The table lists the Debye temperature and lattice parameter a of 18 crystals of the NiAs type, calculated with MACE-MPA-0 in MACE 0.3.16. The mean atomic mass is not a calculated result but follows from the formula.

```
crystal  elastic Debye temperature (K)  mean atomic mass (u)  a (Å)
CdTe                            126.97                 120.0  4.333
MgTe                            241.65                  76.0  4.232
PbS                             190.52                 119.6  4.175
SiGe                            276.61                  50.4  3.734
AlAs                            347.51                  51.0  3.729
NiSe                            234.30                  68.8  3.701
SmGd                            181.34                 153.8  3.631
SmY                             210.98                 119.6  3.629
GaP                             319.33                  50.3  3.579
NiS                             319.69                  45.4  3.426
NbSe                            412.68                  85.9  3.369
ZrN                             628.55                  52.6  3.177
TiN                             899.55                  30.9  2.919
AlRu                            422.51                  64.0  2.882
TiAl                            483.15                  37.4  2.872
FePd                            353.83                  81.1  2.730
NiPd                            369.43                  82.6  2.700
CoRh                            468.90                  80.9  2.664
```

Broadly, a larger lattice parameter a goes with a lower Debye temperature in this set. Compare ZrN and NiPd: ZrN has the larger lattice parameter a, 3.177 Å against 2.700 Å, yet its Debye temperature of 628.55 K is higher than the 369.43 K found for NiPd. MgTe is another exception: its lattice parameter a of 4.232 Å is larger than the 3.631 Å of SmGd, yet its Debye temperature of 241.65 K is higher than the 181.34 K of SmGd. For TiN and TiAl, the lattice parameter a barely differs (2.919 Å, 2.872 Å), while the Debye temperature does (899.55 K, 483.15 K).